Calculations with PBE, performed in the unnamed plane-wave code, yield the maximum zone-centre phonon frequency without LO shift, minimum optical phonon frequency and formation energy of the 8 crystals that contain copper listed below.

\begin{tabular}{lrrrr}
\hline
crystal & structure & max. phonon at Γ, no LO shift (cm⁻¹) & min. optical phonon at Γ (cm⁻¹) & formation energy (eV/atom) \\
\hline
Cu3HgC & Pm-3m & 548.91 & 89 & 0.40 \\
CuBiF4 & Cmmm & 383.73 & -71 & -1.79 \\
CdCu3SeS3 & Amm2 & 291.03 & 40 & -0.22 \\
Sr2CuI2Cl4 & I4/mmm & 252.95 & -55 & -1.56 \\
Ni3Cu3Sn2 & R-3m & 218.49 & 41 & -0.05 \\
CuAg3Sn4 & P-3m1 & 188.95 & 46 & 0.02 \\
Cs2ScCuI6 & Fm-3m & 174.61 & -40 & -1.23 \\
CuAg3Br4 & R-3m & 130.01 & -36 & -0.31 \\
\hline
\end{tabular}

The formation energy ranges from −1.79 eV/atom for CuBiF4 to 0.40 eV/atom for Cu3HgC. Each crystal occupies the same position in the ranking by formation energy as in the ranking by minimum optical phonon frequency.

A negative entry in the table is to be read as an imaginary frequency. It follows that the corresponding structure does not represent a stable form.